## Films with (10-10) faces: work function, surface energy and density of states near the Fermi level

Below are work function, surface energy and density of states near the Fermi level of 8 films with (10-10) faces, calculated with PBE using SIESTA.

<table>
<tr><th>crystal</th><th>crystal structure</th><th>film</th><th>work function (eV)</th><th>surface energy (J/m²)</th><th>DOS within 0.2 eV of the Fermi level (states/eV per atom)</th></tr>
<tr><td>TaNb2C3(10-10)</td><td>P-3m1</td><td>11.0 Å</td><td>3.789</td><td>3.233</td><td>0.379</td></tr>
<tr><td>HfMoP(10-10)</td><td>P-62m</td><td>18.0 Å</td><td>3.478</td><td>2.347</td><td>0.485</td></tr>
<tr><td>TaN(10-10)</td><td>P-62m</td><td>7.6 Å</td><td>3.867</td><td>2.872</td><td>0.373</td></tr>
<tr><td>NbN(10-10)</td><td>NiAs type</td><td>7.7 Å</td><td>3.134</td><td>2.287</td><td>0.458</td></tr>
<tr><td>CoIr(10-10)</td><td>NiAs type</td><td>9.2 Å</td><td>4.701</td><td>2.697</td><td>1.478</td></tr>
<tr><td>ZrHf(10-10)</td><td>R-3m</td><td>4.5 Å</td><td>3.306</td><td>1.793</td><td>1.757</td></tr>
<tr><td>NiPdBi2(10-10)</td><td>P-3m1</td><td>3.7 Å</td><td>4.434</td><td>0.644</td><td>1.085</td></tr>
<tr><td>HfTa2C3(10-10)</td><td>P-3m1</td><td>11.1 Å</td><td>4.093</td><td>3.780</td><td>0.289</td></tr>
</table>

The highest density of states near the Fermi level in the table belongs to ZrHf(10-10), at 1.757 states/eV per atom, and the lowest to HfTa2C3(10-10), at 0.289 states/eV per atom. Crystals with a higher surface energy mostly have a lower density of states near the Fermi level.

CoIr(10-10) and NbN(10-10) go against this: CoIr(10-10) has the higher surface energy of the two (2.697 J/m² against 2.287 J/m²), yet its density of states near the Fermi level is higher, 1.478 states/eV per atom against 0.458 states/eV per atom. A mean density of states near the Fermi level of 0.347 states/eV per atom holds for the 3 crystals that contain tantalum, against 1.053 states/eV per atom for the rest.